### Surface energy, work function, mean nearest-neighbour distance and density of states near the Fermi level: results for films with (100) faces

The table below lists surface energy, work function, mean nearest-neighbour distance and density of states near the Fermi level for 11 films with (100) faces, calculated with PBE in the unnamed plane-wave code.

| crystal | crystal structure | film | surface energy (J/m²) | work function (eV) | mean nearest-neighbour distance (Å) | DOS within 0.2 eV of the Fermi level (states/eV per atom) |
|---|---|---|---|---|---|---|
| GaIn5Pt3(100) | I-4m2 | 6.8 Å | 0.77 | 4.3 | 2.71 | 0.49 |
| Li2Mg(100) | Cmcm | 7.3 Å | 0.60 | 3.3 | 2.82 | 0.65 |
| IrO2(100) | P4_2/mnm | 11.4 Å | 1.93 | 6.1 | 1.97 | 0.83 |
| LaNiSi(100) | I4_1md | 6.3 Å | 1.31 | 3.5 | 2.54 | 0.85 |
| MgIn3(100) | I4/mmm | 11.5 Å | 0.43 | 4.0 | 3.25 | 0.40 |
| Pt3W(100) | I4/mmm | 3.9 Å | 2.02 | 5.5 | 2.60 | 0.90 |
| SrCa5(100) | C2/m | 9.7 Å | 0.43 | 2.8 | 3.86 | 1.44 |
| Al2Cu(100) | I4/mcm | 9.1 Å | 1.33 | 4.1 | 2.49 | 0.38 |
| CuAuSn8(100) | C222 | 10.0 Å | 0.49 | 4.2 | 2.74 | 0.47 |
| LuRu2Si2(100) | I4/mmm | 6.2 Å | 2.18 | 4.4 | 2.50 | 0.69 |
| ZrTi2O(100) | Cmmm | 9.3 Å | 1.76 | 3.8 | 2.14 | 0.97 |

Density of states near the Fermi level is highest for SrCa5(100) (1.44 states/eV per atom) and lowest for Al2Cu(100) (0.38 states/eV per atom). Knowing density of states near the Fermi level gives no clear indication of surface energy for these crystals.